Calculations with MACE-MPA-0 in MACE supplied the Debye temperature and elastic constant C12 shown for the 12 crystals with the fluorite structure in this table.

```
crystal	elastic Debye temperature (K)	C12 (GPa)
SrBr2	147.2	13
PtSn2	178.6	59
PbF2	229.8	44
SrCl2	229.8	20
BaF2	266.7	41
TbH2	403.1	71
NiSi2	458.0	136
HfO2	483.7	81
NbH2	495.9	196
CoSi2	547.6	170
ZrO2	550.1	92
VH2	724.2	146
```

There is a broad tendency for the elastic constant C12 to follow the Debye temperature, so that a higher Debye temperature mostly comes with a higher elastic constant C12. Among the crystals that break the pattern are BaF2 and PtSn2, where a higher Debye temperature for BaF2 (266.7 K against 178.6 K) goes with a lower elastic constant C12 (41 GPa against 59 GPa). The same pattern is broken again by ZrO2 and NbH2. Here ZrO2 shows the higher Debye temperature (550.1 K, while NbH2 has 495.9 K), and still the elastic constant C12 of ZrO2, 92 GPa, is lower than the 196 GPa of NbH2. Averaged over the 3 crystals that contain hydrogen, the elastic constant C12 is 138 GPa, against 73 GPa for the rest.